All values in the table were calculated with LDA in SIESTA and give the minimum optical phonon frequency, volume per atom, maximum zone-centre phonon frequency without LO shift and Fermi velocity of 7 crystals of space group Pmmm.

| crystal | min. optical phonon at Γ (cm⁻¹) | volume per atom (Å³) | max. phonon at Γ, no LO shift (cm⁻¹) | mean Fermi velocity (×10⁵ m/s) |
|---|---|---|---|---|
| Ta2SiGe | −92 | 15.63 | 364.60 | 7.40 |
| NiCuPdSn | 118 | 13.64 | 242.43 | 6.00 |
| CaCuSO | −163 | 15.42 | 459.12 | 5.80 |
| CaCuSeO | −187 | 17.48 | 443.71 | 5.30 |
| Fe2PdPt | 100 | 12.90 | 250.95 | 4.43 |
| Ru3W | 88 | 13.78 | 213.09 | 4.27 |
| Zr2SiGe | 87 | 17.86 | 332.92 | 3.94 |

- Among these crystals, CaCuSO has the highest maximum zone-centre phonon frequency without LO shift, at 459.12 cm⁻¹, and Ru3W the lowest maximum zone-centre phonon frequency without LO shift, at 213.09 cm⁻¹.
- In general, the maximum zone-centre phonon frequency without LO shift is lower for crystals whose minimum optical phonon frequency is higher.
- Compared with Ru3W, NiCuPdSn has the higher minimum optical phonon frequency (118 cm⁻¹ against 88 cm⁻¹), yet its maximum zone-centre phonon frequency without LO shift is higher, at 242.43 cm⁻¹ against 213.09 cm⁻¹.
- Averaged over the 3 crystals that contain copper, the maximum zone-centre phonon frequency without LO shift is 381.75 cm⁻¹. The remaining crystals average 290.39 cm⁻¹.
- Ru3W and Zr2SiGe have nearly the same minimum optical phonon frequency (88 cm⁻¹ and 87 cm⁻¹) but clearly different values of maximum zone-centre phonon frequency without LO shift (213.09 cm⁻¹ and 332.92 cm⁻¹).

Negative frequencies in the table denote imaginary modes, indicating that the structure is not stable in this form.